Density, mean nearest-neighbour distance and density of states near the Fermi level of crystals that contain lead

The table below lists the density, mean nearest-neighbour distance and density of states near the Fermi level of 6 crystals that contain lead, calculated with r2SCAN in the unnamed plane-wave code. The mean atomic mass was not a result of the calculations. It follows from the formula.

```
crystal  structure  density (g/cm³)  mean nearest-neighbour distance (Å)  DOS within 0.2 eV of the Fermi level (states/eV per atom)  mean atomic mass (u)
AuPb4         Ccce           11.687                                2.966                                                      0.501                 205.2
SiSnPb8         Cm            7.743                                2.868                                                      0.213                 180.4
LaInPb      I4_1md            7.985                                3.064                                                      0.560                 153.6
GePb      wurtzite            7.296                                2.741                                                      0.099                 139.9
LiPd2Pb    Heusler           10.650                                2.786                                                      0.401                 106.7
CaLiPb       P-6m2            5.454                                3.006                                                      0.368                  84.7
```

As a tendency, a higher density went with a higher density of states near the Fermi level in this table. AuPb4 and LaInPb went against the tendency. The density was higher for AuPb4 (11.687 g/cm³) than for LaInPb (7.985 g/cm³), while the density of states near the Fermi level of AuPb4 (0.501 states/eV per atom) was lower than that of LaInPb (0.560 states/eV per atom). AuPb4 came out with the highest density, 11.687 g/cm³, while CaLiPb had the lowest density, 5.454 g/cm³.